Point defects in crystals that contain tantalum: calculated substitution energy and density of states near the Fermi level

The following table gives the substitution energy and density of states near the Fermi level for 12 point defects in crystals that contain tantalum. These values come from r2SCAN calculations carried out in VASP.

| crystal | crystal structure | defect | substitution energy (eV) | DOS within 0.4 eV of the Fermi level (states/eV per atom) |
|---|---|---|---|---|
| Ta | bcc | Mg-doped, cell of 32 atoms | 1.2 | 1.21 |
| Ta4Ru3W | I4/mmm | Nb-doped, cell of 32 atoms | 0.2 | 0.82 |
| Ta2Si | I4/mcm | As-doped, cell of 24 atoms | 0.9 | 0.55 |
| Ta2GaC | P6_3/mmc | W-doped, cell of 32 atoms | 1.3 | 0.35 |
| TaNbC2 | R-3m | W-doped, cell of 28 atoms | 1.9 | 0.33 |
| Ta2WMoP4 | Amm2 | As-doped, cell of 24 atoms | 0.9 | 0.32 |
| TaSn3Se8 | – | Nb-doped, sheet, cell of 24 atoms | -1.6 | 0.28 |
| TaC | rock salt | Ti-doped, cell of 54 atoms | -1.2 | 0.28 |
| TiTaSi4 | F222 | Sc-doped, cell of 36 atoms | 0.6 | 0.25 |
| TaAl3 | I4/mmm | Zr-doped, cell of 36 atoms | -0.4 | 0.19 |
| Ta2Nb3N5 | P-6m2 | Mo-doped, cell of 40 atoms | 1.4 | 0.07 |
| TaN | WC type | As-doped, cell of 36 atoms | 5.3 | 0.04 |

Of the crystals in the table, Mg-doped Ta has the highest density of states near the Fermi level (1.21 states/eV per atom) and As-doped TaN the lowest density of states near the Fermi level (0.04 states/eV per atom). Across these crystals, the substitution energy does not follow the density of states near the Fermi level in any clear way.

The defects carry no charge, and their energies assume exchange of atoms with the pure elements.